We consider 6 crystals that contain copper. Their densities of states near the Fermi level, given in the table, are results of HSEsol+SOC calculations carried out in the unnamed plane-wave code. It should be mentioned that the crystal structures had been relaxed with r2SCAN before these values were calculated. The mean atomic mass requires no calculation of the kind described above, since it is fixed by the formula.

```json
[
  {"crystal": "In4CuAu", "structure": "P4/mmm", "DOS within 0.2 eV of the Fermi level (states/eV per atom)": 0.32, "mean atomic mass (u)": 120},
  {"crystal": "CaCu2Sn2", "structure": "C2/m", "DOS within 0.2 eV of the Fermi level (states/eV per atom)": 0.30, "mean atomic mass (u)": 81},
  {"crystal": "CaCu2Sn2", "structure": "P4/nmm", "DOS within 0.2 eV of the Fermi level (states/eV per atom)": 0.34, "mean atomic mass (u)": 81},
  {"crystal": "CaCu2Sn2", "structure": "I4/mmm", "DOS within 0.2 eV of the Fermi level (states/eV per atom)": 0.28, "mean atomic mass (u)": 81},
  {"crystal": "CaCu2Sn2", "structure": "Cmcm", "DOS within 0.2 eV of the Fermi level (states/eV per atom)": 0.28, "mean atomic mass (u)": 81},
  {"crystal": "SrCuO2", "structure": "P4/mmm", "DOS within 0.2 eV of the Fermi level (states/eV per atom)": 0.14, "mean atomic mass (u)": 46}
]
```

In most cases, the crystals whose mean atomic mass is higher are also those whose density of states near the Fermi level is higher. Consider, as a counterexample, In4CuAu and CaCu2Sn2 (P4/nmm). The mean atomic mass is 120 u for In4CuAu and 81 u for CaCu2Sn2 (P4/nmm), whereas the density of states near the Fermi level is 0.32 states/eV per atom and 0.34 states/eV per atom, so the density of states near the Fermi level of In4CuAu is lower despite its higher mean atomic mass.